**Computed mean nearest-neighbour distance and formation energy, crystals that contain strontium**

I ran PBEsol calculations in VASP for 7 crystals that contain strontium and collected their mean nearest-neighbour distance and formation energy in the table below. Unlike the other columns, the mean atomic mass follows directly from the formula.

```
crystal        structure  mean nearest-neighbour distance (Å)  mean atomic mass (u)  formation energy (eV/atom)
Sr2TaGaO6         P4/mbm                               2.0883                    52                     -2.8630
Sr2GaSbO6           I4/m                               2.1001                    46                     -2.3503
BaSrW2O6           Fm-3m                               2.1684                    69                     -2.4680
SrNi2As2          P4/nmm                               2.5590                    71                     -0.6961
SrCaCd4Sb4         P-3m1                               2.9459                   106                     -0.4761
BaNa4SrCd2Sb4         Pm                               3.0953                    86                     -0.6148
NaSr2AsI2          P-6m2                               3.1696                    88                     -1.3920
```

The mean nearest-neighbour distance ranges from 2.0883 Å for Sr2TaGaO6 to 3.1696 Å for NaSr2AsI2. As a rule in this table, a larger mean nearest-neighbour distance goes together with a higher mean atomic mass. An exception is Sr2GaSbO6: its mean nearest-neighbour distance is larger than that of Sr2TaGaO6 (2.1001 Å against 2.0883 Å), yet its mean atomic mass is lower (46 u against 52 u).